The data set contains 11 crystals of three elements. For each, the maximum zone-centre phonon frequency without LO shift, mean nearest-neighbour distance and minimum optical phonon frequency were calculated with PET-OMat-S, using UPET.

| crystal | structure | max. phonon at Γ, no LO shift (cm⁻¹) | mean nearest-neighbour distance (Å) | min. optical phonon at Γ (cm⁻¹) |
|---|---|---|---|---|
| B3AsN4 | P-43m | 804.7 | 1.69 | 160 |
| BaTiO3 | P6_3/mmc | 739.7 | 2.17 | −176 |
| Ge12SnC3 | Pm | 602.0 | 2.19 | 31 |
| CdCu3O4 | Pm-3m | 536.3 | 2.21 | 53 |
| Zr2WN3 | P-3m1 | 547.4 | 2.24 | 113 |
| LaLuO3 | P3m1 | 514.8 | 2.28 | 94 |
| Ta3VP4 | Pmm2 | 415.3 | 2.48 | 115 |
| TiInAs2 | P3m1 | 270.9 | 2.56 | 35 |
| Zn3Al5Au4 | P-42m | 286.9 | 2.61 | 59 |
| Li2CdSn | Heusler | 288.7 | 2.91 | 70 |
| InAu6Sn | Fm-3m | 120.9 | 3.01 | 24 |

Of the crystals listed, InAu6Sn has the largest mean nearest-neighbour distance (3.01 Å) and B3AsN4 the smallest (1.69 Å). Across the table, the mean nearest-neighbour distance mostly falls as the maximum zone-centre phonon frequency without LO shift rises, though not in every case. One case that departs from this is Li2CdSn, whose maximum zone-centre phonon frequency without LO shift of 288.7 cm⁻¹ exceeds the 270.9 cm⁻¹ of TiInAs2, while its mean nearest-neighbour distance of 2.91 Å is larger than the 2.56 Å of TiInAs2. Negative entries in the phonon frequency table stand for imaginary frequencies. Where these occur, the structure is not stable in this form.